### Calculated ionisation energy and minimum direct gap for films that contain arsenic

The table below lists the ionisation energy and minimum direct gap of 18 films that contain arsenic, all calculated with PBEsol in VASP 6.6.1.

\begin{tabular}{lrrrr}
\hline
crystal & crystal structure & film & ionisation energy (eV) & minimum direct gap (eV) \\
\hline
GaIn4As3P2(11-20) & R3m & 4.2 Å & 5.27 & 1.8 \\
AlIn4As2P3(010) & Cm & 4.2 Å & 5.40 & 1.7 \\
Al3In2As5(100) & I-4m2 & 4.1 Å & 5.32 & 1.6 \\
AlGaIn3As5(010) & Cm & 4.2 Å & 5.23 & 1.6 \\
Ga5As2P3(110) & – & 10 Å, As at the surface & 5.01 & 1.4 \\
BeSiAs2(110) & I-42d & 3.8 Å & 5.58 & 1.4 \\
Ga5SbAs4(100) & Imm2 & 4.1 Å & 5.14 & 1.4 \\
Mg2AsI(11-20) & R3m & 6.6 Å & 4.93 & 1.4 \\
GaAlAs2(11-20) & R3m & 16.1 Å & 5.13 & 1.1 \\
SrZnAsF(100) & P4/nmm & 8.1 Å & 3.65 & 1.1 \\
GaAs(110) & zinc blende & 12.1 Å & 4.91 & 1.0 \\
In3SbAsP(010) & Cm & 8.7 Å & 4.90 & 1.0 \\
Mg2AsCl(11-20) & R3m & 8.7 Å & 5.28 & 0.9 \\
ScAlAsP(100) & Pmn2\_1 & 6.1 Å & 4.75 & 0.9 \\
Ga3In2As5(100) & C2 & 18.5 Å & 4.75 & 0.8 \\
AlBSbAs(11-20) & R3m & 7.7 Å & 4.99 & 0.8 \\
Sr4As2O(100) & I4/mmm & 4.8 Å & 2.74 & 0.8 \\
InAs(110) & zinc blende & 19.4 Å & 4.84 & 0.3 \\
\hline
\end{tabular}

The ionisation energy ranges from 2.74 eV for Sr4As2O(100) up to 5.58 eV for BeSiAs2(110). Sorting the table by ionisation energy shows the minimum direct gap mostly rising with it, so crystals with a higher ionisation energy usually have a larger minimum direct gap. Mg2AsCl(11-20) and Mg2AsI(11-20) break the pattern: Mg2AsCl(11-20) has the higher ionisation energy of the two (5.28 eV versus 4.93 eV), and still its minimum direct gap (0.9 eV) is smaller than that of Mg2AsI(11-20) (1.4 eV). Although the ionisation energy of Al3In2As5(100) (5.32 eV) is almost equal to that of Mg2AsCl(11-20) (5.28 eV), the two crystals differ markedly in minimum direct gap: 1.6 eV against 0.9 eV.